# Outward shift of the neighbours and defect formation energy for a set of point defects in crystals that contain platinum

Below are 10 point defects in crystals that contain platinum with their outward shift of the neighbours and defect formation energy. The values come from calculations with PBEsol, run in VASP.

```
crystal	crystal structure	defect	mean outward shift of neighbours (Å)	defect formation energy (eV)
Pt8Si3Ge	C2/m	Ge-on-Pt antisite (next to 2 Ge, 6 Pt and 2 Si), cell of 24 atoms	0.02	2.3
Al4CuPt	P4/mmm	Pt-on-Cu antisite, cell of 24 atoms	0.04	-2.1
PdPtSi	I-4m2	Pt-on-Si antisite, +3% biaxial strain in the (001) plane, cell of 24 atoms	0.13	3.2
Rb2PtCl6	Fm-3m	Cl vacancy, cell of 35 atoms	-0.03	1.8
CuPt	R-3m	Cu-on-Pt antisite, cell of 32 atoms	-0.03	0.0
La2ZnPtGe2	P-6m2	La vacancy, cell of 23 atoms	0.00	4.1
NaPt2Se3	P6_3mc	Pt vacancy (4-fold site), cell of 23 atoms	0.15	1.7
NaLiPt4	F-43m	Pt-on-Li antisite, cell of 24 atoms	-0.02	2.7
Pt3TeSe4S	Cm	S-on-Se antisite (site 4 of 4), cell of 27 atoms	-0.02	0.1
PtMo	WC type	Mo vacancy, −1% biaxial strain in the (0001) plane, cell of 35 atoms	-0.03	1.6
```

The defect formation energy varies without a clear pattern as the outward shift of the neighbours changes.